### Table of films with (11-20) faces with their computed ionisation energy and band gap

Each row is one of 14 films with (11-20) faces, and the columns give the ionisation energy and band gap. The numbers are calculated, using WC as implemented in SIESTA. We took the structures as relaxed with PBEsol and did not relax them again.

| crystal | crystal structure | film | ionisation energy (eV) | band gap (eV) |
|---|---|---|---|---|
| LiNbO3(11-20) | R3c | 5.1 Å | 6.234 | 3.5 |
| Mg2Zn3S5(11-20) | R3m | 7.7 Å | 6.214 | 3.1 |
| MgCd4Te2Se3(11-20) | R3m | 6.6 Å | 5.548 | 1.8 |
| GaAlAs2(11-20) | P3m1 | 4.0 Å | 5.524 | 1.9 |
| SiGe2Sn(11-20) | P3m1 | 4.1 Å, H-capped | 5.343 | 2.6 |
| K3Ag2Bi5S10(11-20) | – | 10 Å, Ag at the surface | 5.282 | 0.7 |
| AlAs(11-20) | wurtzite | 16.0 Å | 5.280 | 1.5 |
| Ga5As4P(11-20) | R3m | 7.9 Å | 4.962 | 1.0 |
| In2TeC(11-20) | R3m | 3.9 Å | 4.961 | 1.1 |
| Al2TeC(11-20) | R3m | 3.6 Å | 4.914 | 1.4 |
| AlCuO2(11-20) | P6_3/mmc | 7.1 Å | 4.891 | 1.6 |
| Al4C3(11-20) | R-3m | 8.3 Å | 4.720 | 0.9 |
| VGaC2(11-20) | P6_3mc | 8.2 Å | 4.302 | 0.4 |
| Li3AgPCl(11-20) | R3m | 3.5 Å | 3.030 | 1.3 |

Of all the crystals here, LiNbO3(11-20) has the highest ionisation energy, at 6.234 eV, and Li3AgPCl(11-20) has the lowest, at 3.030 eV. As a rough pattern, crystals with a higher ionisation energy also tend to have a larger band gap, though not every pair follows it.

Not every pair fits. For K3Ag2Bi5S10(11-20) the ionisation energy is 5.282 eV and for AlCuO2(11-20) it is 4.891 eV, so K3Ag2Bi5S10(11-20) is ahead there. Its band gap, however, is smaller: 0.7 eV for K3Ag2Bi5S10(11-20), 1.6 eV for AlCuO2(11-20). SiGe2Sn(11-20) and K3Ag2Bi5S10(11-20) have nearly the same ionisation energy, 5.343 eV and 5.282 eV, but their band gap differs clearly: 2.6 eV against 0.7 eV.